Each row of the table is one of 9 films with (11-20) faces, with its band gap and surface energy as obtained from PBE calculations in VASP 6.6.1.

| crystal | crystal structure | film | band gap (eV) | surface energy (J/m²) |
|---|---|---|---|---|
| CdMoSnO6(11-20) | P312 | 5.3 Å | 2.443 | 0.637 |
| Al3InP4(11-20) | P3m1 | 5.9 Å | 1.244 | 0.739 |
| RuBiO3(11-20) | R3c | 8.7 Å | 0.000 | 0.806 |
| TaInS2(11-20) | P-6m2 | 5.0 Å | 0.000 | 1.031 |
| Al2GaP3(11-20) | P3m1 | 3.9 Å | 2.144 | 0.660 |
| Ti4InSbC2(11-20) | P-6m2 | 6.4 Å | 0.000 | 1.815 |
| BeSe(11-20) | wurtzite | 3.7 Å | 3.762 | 0.327 |
| Cs2O(11-20) | R-3m | 10.7 Å | 0.549 | 0.155 |
| ZrHf3N4(11-20) | R-3m | 6.4 Å | 0.000 | 2.702 |

Of the crystals in the table, ZrHf3N4(11-20) has the highest surface energy, at 2.702 J/m², and Cs2O(11-20) has the lowest, at 0.155 J/m². The surface energy mostly runs against the band gap, so that a larger band gap tends to come with a lower surface energy. This does not hold for CdMoSnO6(11-20) and Cs2O(11-20). Although CdMoSnO6(11-20) has the larger band gap of the two (2.443 eV against 0.549 eV), its surface energy is higher, at 0.637 J/m² against 0.155 J/m². The 3 crystals that contain oxygen have a mean surface energy of 0.533 J/m², against 1.212 J/m² for the rest.